For 12 crystals of space group C2/m that contain nitrogen we calculated the band gaps with PBEsol, using GPAW. The results are collected in the table below. Keep in mind that the geometries come from an earlier relaxation with PBE. Note for newcomers: the mean atomic mass column comes from the chemical formula, not from the calculations.

| crystal | mean atomic mass (u) | band gap (eV) |
|---|---|---|
| ScAl2Ga2N5 | 31 | 2.059 |
| ScAl2In2N5 | 40 | 1.743 |
| Sc2InN3 | 41 | 1.133 |
| Y3InN4 | 55 | 1.007 |
| ScAlN2 | 25 | 0.803 |
| Sc5InN6 | 35 | 0.614 |
| Sr2TaInN4 | 66 | 0.464 |
| Nb2Mo4N3 | 68 | 0.000 |
| Zr4HfTa2N7 | 72 | 0.000 |
| Ta4Nb2N3 | 106 | 0.000 |
| HfTa2Nb4N7 | 72 | 0.000 |
| YSc2N3 | 37 | 0.000 |

Averaged over the 3 crystals that contain aluminium, the band gap is 1.535 eV, compared with 0.358 eV for the remaining crystals. The table shows an inverse tendency between mean atomic mass and band gap. A higher mean atomic mass mostly comes with a smaller band gap. When ScAl2In2N5 and ScAlN2 are compared, the tendency is reversed: ScAl2In2N5 has the higher mean atomic mass, 40 u against 25 u, yet its band gap is larger, 1.743 eV against 0.803 eV.